For 6 crystals that contain hafnium, the Debye temperature, longitudinal speed of sound, Poisson's ratio and formation energy were calculated with PBEsol, using VASP 6.6.1. The table collects the results.

| crystal | elastic Debye temperature (K) | longitudinal speed of sound (km/s) | Poisson's ratio | formation energy (eV/atom) |
|---|---|---|---|---|
| ZrHfSe4 (P2_1/m) | 253.17 | 3.99 | 0.2961 | -1.2813 |
| HfS2 (Pca2_1) | 322.72 | 4.83 | 0.2976 | -1.5107 |
| HfIr2 (cubic Laves) | 355.61 | 4.97 | 0.2861 | -0.6640 |
| Hf2TaC2N (P3m1) | 547.86 | 6.30 | 0.2240 | -1.1917 |
| HfWC2 (P4/mmm) | 566.89 | 6.46 | 0.2288 | -0.4514 |
| HfSiO4 (I4_1/amd) | 600.71 | 7.39 | 0.2958 | -3.3208 |

HfWC2 has the highest formation energy in the table, -0.4514 eV/atom, and HfSiO4 has the lowest, at -3.3208 eV/atom. As a rule, though not without exceptions, a higher formation energy goes with a lower Poisson's ratio in this table. Compare ZrHfSe4 with HfSiO4: a higher formation energy for ZrHfSe4 (-1.2813 eV/atom against -3.3208 eV/atom) comes with a higher Poisson's ratio (0.2961 against 0.2958).